### Density of states near the Fermi level and net spin moment per atom of crystals that contain iron

For 10 crystals that contain iron I computed the density of states near the Fermi level and net spin moment per atom with r2SCAN in VASP, and the results are collected in the table below. Before these calculations, all structures had been relaxed with PBEsol. The mean atomic mass given in the table is derived from the formula alone.

| crystal | structure | DOS within 0.2 eV of the Fermi level (states/eV per atom) | mean atomic mass (u) | net moment per atom (μB) |
|---|---|---|---|---|
| Fe3Co | P4/mmm | 0.34 | 56.6 | 2.445 |
| Fe2Co2Ni | R3m | 0.71 | 57.6 | 1.922 |
| FeB | Cmcm | 0.52 | 33.3 | 0.877 |
| GaFe3O | Pm-3m | 0.65 | 50.7 | 1.338 |
| MnFeNiPt | Cmmm | 0.74 | 91.1 | 1.958 |
| FeCoNi2 | F-43m | 0.96 | 58.0 | 1.490 |
| Fe4N | Pm-3m | 0.58 | 47.5 | 2.121 |
| In2Fe4Co | R-3m | 0.58 | 73.1 | 1.630 |
| AlFe2B2 | Cmmm | 0.17 | 32.1 | 0.588 |
| Fe7Ni | Cmmm | 0.72 | 56.2 | 2.340 |

Crystals with a higher mean atomic mass tend to have a higher density of states near the Fermi level as well, though the trend is not strict. This does not hold for In2Fe4Co and Fe7Ni: the mean atomic mass of In2Fe4Co is higher (73.1 u compared with 56.2 u), but its density of states near the Fermi level is lower, 0.58 states/eV per atom against 0.72 states/eV per atom. Fe3Co and Fe4N also go against the trend: Fe3Co has the higher mean atomic mass (56.6 u against 47.5 u), yet its density of states near the Fermi level is lower, at 0.34 states/eV per atom compared with 0.58 states/eV per atom for Fe4N. Fe3Co and Fe2Co2Ni have nearly the same mean atomic mass (56.6 u and 57.6 u), yet their density of states near the Fermi level differs clearly, at 0.34 states/eV per atom and 0.71 states/eV per atom. Splitting the table, the 4 crystals that contain nickel come to a mean density of states near the Fermi level of 0.78 states/eV per atom, and the others to 0.47 states/eV per atom. FeCoNi2 has the highest density of states near the Fermi level in the table at 0.96 states/eV per atom, while AlFe2B2 has the lowest at 0.17 states/eV per atom.